# Calculated linear thermal expansion coefficient at 300 K, elastic constant C33, mean nearest-neighbour distance and Grüneisen parameter of crystals of space group P4/mmm

Here you find 15 crystals of space group P4/mmm with their linear thermal expansion coefficient at 300 K, elastic constant C33, mean nearest-neighbour distance and Grüneisen parameter, all calculated with PET-OMAD-S using UPET 0.3.1.

| crystal | linear thermal expansion at 300 K (×10⁻⁶/K) | C33 (GPa) | mean nearest-neighbour distance (Å) | Grüneisen parameter at 300 K |
|---|---|---|---|---|
| CuIr | 13 | 271.1 | 2.62 | 2.84 |
| PdPt | 10 | 283.0 | 2.75 | 2.76 |
| ZnPt | 12 | 230.6 | 2.65 | 2.41 |
| TaNbNi2 | 11 | 294.4 | 2.68 | 2.34 |
| NiCu2Hg | 16 | 195.0 | 2.62 | 2.32 |
| TaPt | 8 | 409.7 | 2.79 | 2.15 |
| RbCu4S3 | 33 | 59.5 | 2.43 | 2.14 |
| VPd | 9 | 369.8 | 2.65 | 2.07 |
| Al2NiRh | 12 | 202.1 | 2.54 | 2.02 |
| HfNbC2 | 6 | 573.6 | 2.26 | 1.81 |
| Hg2Pd | 13 | 149.6 | 2.77 | 1.69 |
| ZnNi | 12 | 199.4 | 2.49 | 1.66 |
| Zr2CN | 6 | 502.0 | 2.30 | 1.64 |
| TaMo3 | 5 | 389.4 | 2.73 | 1.58 |
| Hg2Pt | 10 | 191.8 | 2.78 | 1.51 |

As a rule, where the elastic constant C33 is higher, the linear thermal expansion coefficient at 300 K is smaller. Not every pair fits. The linear thermal expansion coefficient at 300 K of CuIr is larger than that of Hg2Pt (13 ×10⁻⁶/K against 10 ×10⁻⁶/K), although the elastic constant C33 of CuIr is higher (271.1 GPa against 191.8 GPa). Of all entries, HfNbC2 has the highest elastic constant C33, at 573.6 GPa, and RbCu4S3 the lowest, at 59.5 GPa. I split the table into the 3 crystals that contain copper and the remaining ones. Their mean elastic constants C33 are 175.2 GPa and 316.3 GPa.